Here are 16 films with (001) faces, with their electron affinity and ionisation energy as calculated with rSCAN using VASP 6.6.1. Before these calculations, the crystal structures had been relaxed with PBEsol.

| crystal | crystal structure | film | electron affinity (eV) | ionisation energy (eV) |
|---|---|---|---|---|
| SrCa2O3(001) | – | 14 Å, Sr at the surface | 0.84 | 3.12 |
| SnTe(001) | rock salt | 6.3 Å | 3.25 | 3.90 |
| VCr2O6(001) | P4_2/mnm | 4.3 Å | 4.97 | 5.05 |
| ThS2(001) | Pnma | 12.8 Å | 3.49 | 5.43 |
| AgCl(001) | rock salt | 10.9 Å | 4.09 | 5.69 |
| Sc2SnO5(001) | – | 10 Å, O at the surface | 1.83 | 5.71 |
| Ca2MgO3(001) | – | 14 Å, Mg at the surface | 2.35 | 5.83 |
| SnF2(001) | P4_12_12 | 12.4 Å | 2.22 | 5.98 |
| Sb3N5(001) | Cmcm | 15.6 Å | 5.60 | 6.02 |
| RbK2Br3(001) | – | 10 Å, K at the surface | 1.48 | 6.37 |
| TiO2(001) | Pnma | 9.0 Å | 4.00 | 6.98 |
| RbAg2Br3(001) | – | 10 Å, Ag at the surface | 5.25 | 7.12 |
| TaNO(001) | P2_1/c | 5.1 Å | 4.94 | 7.21 |
| GeO2(001) | rutile | 7.2 Å | 6.33 | 7.47 |
| Li2PtF6(001) | P4_2/mnm | 18.3 Å | 4.68 | 7.53 |
| LiF(001) | rock salt | 4.0 Å | 0.51 | 8.20 |

Looking at ionisation energy alone, LiF(001) leads with 8.20 eV, and SrCa2O3(001) trails with 3.12 eV. As for ionisation energy and electron affinity, the table gives no sign that one tracks the other.